Point defects in crystals that contain indium: substitution energy, change in volume per atom, distance to the site's neighbours and maximum gap near the Fermi level

For 6 point defects in crystals that contain indium, the substitution energy, change in volume per atom, distance to the site's neighbours and maximum gap near the Fermi level were calculated with r2SCAN using VASP and are given below.

```
crystal   crystal structure                      defect  substitution energy (eV)  change in volume (%)  mean distance to neighbours (Å)  max. gap near the Fermi level (eV)
AlInP2                I-42d  Cd-doped, cell of 32 atoms                      1.38                 -0.01                            2.568                                1.99
TaInO4                 P2/c  Ir-doped, cell of 24 atoms                      9.21                 -0.45                            1.986                                1.72
YSc2InN4               Pmmm  Ge-doped, cell of 32 atoms                      1.43                 -1.96                            2.165                                1.13
Sc3InN4                Pmmm   O-doped, cell of 32 atoms                     -2.73                 -0.17                            2.352                                0.96
GaInN2                  R3m   O-doped, cell of 28 atoms                     -2.11                  0.70                            2.126                                0.47
AlIn2N3                P3m1  Ge-doped, cell of 24 atoms                      3.33                  1.44                            2.008                                0.35
```

Values of distance to the site's neighbours extend from 1.986 Å, calculated for Ir-doped TaInO4, up to 2.568 Å, calculated for Cd-doped AlInP2. A general tendency is observed for the substitution energy to fall as the distance to the site's neighbours rises. One departure is seen for Cd-doped AlInP2, whose distance to the site's neighbours of 2.568 Å is larger than the 2.352 Å of O-doped Sc3InN4, while its substitution energy of 1.38 eV is higher than the -2.73 eV of O-doped Sc3InN4. Ir-doped TaInO4 and Ge-doped AlIn2N3 have nearly the same distance to the site's neighbours (1.986 Å and 2.008 Å), but clearly different values of substitution energy (9.21 eV and 3.33 eV). Neutral defects are assumed throughout, and their energies are referred to the pure elements, with which atoms are exchanged.